### Calculated surface energy and mean nearest-neighbour distance of films with (11-20) faces

This table lists 10 films with (11-20) faces together with their surface energy and mean nearest-neighbour distance, each computed with PET-OMat-S+D3(BJ) as implemented in UPET 0.3.1.

```
crystal	crystal structure	film	surface energy (J/m²)	mean nearest-neighbour distance (Å)
MgZn3O4(11-20)	P3m1	4.9 Å	1.4	1.917
Zn4SeS3(11-20)	P3m1	7.7 Å	0.6	2.302
Al2SbAs(11-20)	R3m	8.5 Å	0.8	2.502
Ca2IN(11-20)	R-3m	7.5 Å	0.8	2.517
CdS(11-20)	wurtzite	6.2 Å	0.5	2.496
LiNbO3(11-20)	R3c	10.3 Å	1.3	1.893
MgZnO2(11-20)	R3m	9.7 Å	1.5	1.937
ZnGeN2(11-20)	R3m	6.4 Å	1.5	1.849
GaInN2(11-20)	P3m1	5.0 Å	1.6	1.952
K5BrCl4(11-20)	R-3m	4.6 Å	0.3	3.016
```

GaInN2(11-20) shows the highest surface energy of the set (1.6 J/m²). At the other end lies K5BrCl4(11-20), with 0.3 J/m². In broad terms, the mean nearest-neighbour distance tends to be smaller where the surface energy is higher.

Comparing GaInN2(11-20) with LiNbO3(11-20) illustrates a departure from the trend. With a surface energy of 1.6 J/m² against 1.3 J/m², GaInN2(11-20) might be expected to follow the pattern, yet its mean nearest-neighbour distance of 1.952 Å is larger than the 1.893 Å found for LiNbO3(11-20). The 3 crystals that contain oxygen have a mean surface energy of 1.4 J/m², compared with 0.9 J/m² for the remainder.